Below you will find band gaps of 10 crystals that contain arsenic. The numbers come from PBE0 calculations run in VASP. All structures had already been relaxed with PBEsol. The calculations here used those structures. A note on the mass column. No calculation is needed for it. It comes from the chemical formula alone.

```
crystal	band gap (eV)	mean atomic mass (u)
Cs6Y2ScAs3Se3 (P-62m)	0.95	98.79
GaIn2As3 (I-4m2)	1.15	87.35
Mg3Cd3As4 (P-42m)	1.16	70.98
Al5Sb4As (Cm)	1.82	69.69
AlGa4InAs6 (Cm)	2.04	72.52
Al2SbAs (P-4m2)	2.05	62.66
Li3As (Fm-3m)	2.51	23.94
Y2AsN (P3m1)	2.51	66.69
Al2Ga3As3P2 (Cm)	2.58	54.98
Ga3AsPN (P2_1)	2.89	54.85
```

A rough rule holds in this set. A larger band gap tends to come with a lower mean atomic mass. Treat it as a tendency only. The trend does not hold for every pair. Compare Al2Ga3As3P2 with Li3As. The band gap of Al2Ga3As3P2 is 2.58 eV, that of Li3As is 2.51 eV. But the mean atomic mass of Al2Ga3As3P2 is higher, at 54.98 u against 23.94 u. In this set, Ga3AsPN has the largest band gap: 2.89 eV. Cs6Y2ScAs3Se3 lies at the other end, with 0.95 eV.